# Calculated minimum direct gaps for crystals that contain oxygen

For 10 crystals that contain oxygen I calculated the minimum direct gaps with vdW-DF2, using SIESTA, and collected the results below. All structures come from an earlier relaxation with PBEsol. Mean atomic mass is listed for reference. It follows from the formula.

| crystal | structure | mean atomic mass (u) | minimum direct gap (eV) |
|---|---|---|---|
| Sc2O3 | R-3c | 27.6 | 4.284 |
| MgGeO3 | C2/c | 29.0 | 2.667 |
| GeO2 | P6_222 | 34.9 | 2.689 |
| Zr3TiO8 | P2/m | 37.5 | 2.361 |
| KIO3 | P2_1/m | 42.8 | 3.021 |
| Sc2ZrPbO6 | R32 | 48.4 | 2.457 |
| ZrHfO4 | Pmmn | 55.6 | 4.237 |
| CdSnO3 | R-3 | 55.8 | 1.225 |
| ZrTiPb2O6 | P4/mmm | 64.9 | 1.725 |
| Ti2SnPb3O9 | P4/mmm | 65.3 | 1.840 |

The largest minimum direct gap belongs to Sc2O3 (4.284 eV), the smallest to CdSnO3 (1.225 eV). On the whole, minimum direct gap goes down as mean atomic mass goes up: where the mean atomic mass is higher, the minimum direct gap tends to be smaller. This does not hold for ZrHfO4 and MgGeO3, though: the mean atomic mass of ZrHfO4 is higher (55.6 u compared with 29.0 u), yet its minimum direct gap is larger than that of MgGeO3 (4.237 eV compared with 2.667 eV). ZrHfO4 and CdSnO3 are close in mean atomic mass, 55.6 u against 55.8 u. In minimum direct gap they sit well apart, 4.237 eV against 1.225 eV.